**Table of Young's modulus and volume per atom for crystals of three elements**

Please find below the Young's modulus and volume per atom of 7 crystals of three elements, which I calculated with SevenNet-0+D3(BJ) in SevenNet. The mean atomic mass in the table is not a result of the calculations. It follows directly from the formula.

```
crystal         mean atomic mass (u)  Young's modulus (GPa)  volume per atom (Å³)
Sb8Se3S9 (Pm)                  74.98                     35                23.665
YTaO4 (P2_1)                   55.64                    197                11.996
Ga7InS8 (P3m1)                 53.71                     41                21.935
Al5As4P (R3m)                  46.56                     90                22.223
Sn3CO8 (C2)                    41.34                     92                12.667
Al2AsP (P-4m2)                 39.96                     86                21.475
Ca2NF (P-3m1)                  28.29                     60                15.500
```

The Young's modulus is highest for YTaO4 and lowest for Sb8Se3S9, at 197 GPa and 35 GPa. There is a general tendency for the volume per atom to be smaller where the Young's modulus is higher. For Al5As4P and Ca2NF the tendency is reversed. The Young's modulus is 90 GPa for Al5As4P and 60 GPa for Ca2NF, while the volume per atom is 22.223 Å³ and 15.500 Å³, so that the volume per atom of Al5As4P is larger despite its higher Young's modulus.